Computed elastic constant C11, maximum zone-centre phonon frequency without LO shift and bulk modulus of crystals that contain chlorine

Below are the elastic constant C11, maximum zone-centre phonon frequency without LO shift and bulk modulus of 13 crystals that contain chlorine, all calculated with PBE using CP2K.

| crystal | structure | C11 (GPa) | max. phonon at Γ, no LO shift (cm⁻¹) | bulk modulus (GPa) |
|---|---|---|---|---|
| CsTlBrCl | P4mm | 20 | 110.05 | 10.4 |
| Rb2WCl6 | Fm-3m | 17 | 336.04 | 11.1 |
| Tl2ICl | P4/mmm | 24 | 67.49 | 15.7 |
| In2ICl | P4/mmm | 24 | 78.12 | 15.7 |
| KTlCl2 | P-3m1 | 24 | 147.44 | 16.8 |
| CsPbCl3 | cubic perovskite | 50 | 106.86 | 21.7 |
| Cs2SnPbCl6 | P4/mmm | 50 | 225.26 | 21.9 |
| Li4PCl | R-3m | 66 | 489.41 | 23.2 |
| Cs2AgAsCl6 | Fm-3m | 36 | 246.57 | 25.2 |
| Li6HgCl8 | Fm-3m | 39 | 389.57 | 26.3 |
| Li5BrCl4 | R-3m | 60 | 403.59 | 30.4 |
| Ca2PbCl6 | P-3m1 | 51 | 230.17 | 37.6 |
| LaSc2S4Cl | P4/mmm | 91 | 327.18 | 56.7 |

The bulk modulus is highest for LaSc2S4Cl (56.7 GPa) and lowest for CsTlBrCl (10.4 GPa). Crystals with a higher elastic constant C11 mostly have a higher bulk modulus as well.

CsPbCl3 does not follow this: its elastic constant C11 is higher than that of Cs2AgAsCl6 (50 GPa against 36 GPa), yet its bulk modulus is lower (21.7 GPa against 25.2 GPa). Another exception concerns Li4PCl and Li6HgCl8: Li4PCl has the higher elastic constant C11 (66 GPa against 39 GPa), yet its bulk modulus of 23.2 GPa is lower than the 26.3 GPa of Li6HgCl8. The 3 crystals that contain thallium have a mean bulk modulus of 14.3 GPa, the others a mean of 27.0 GPa.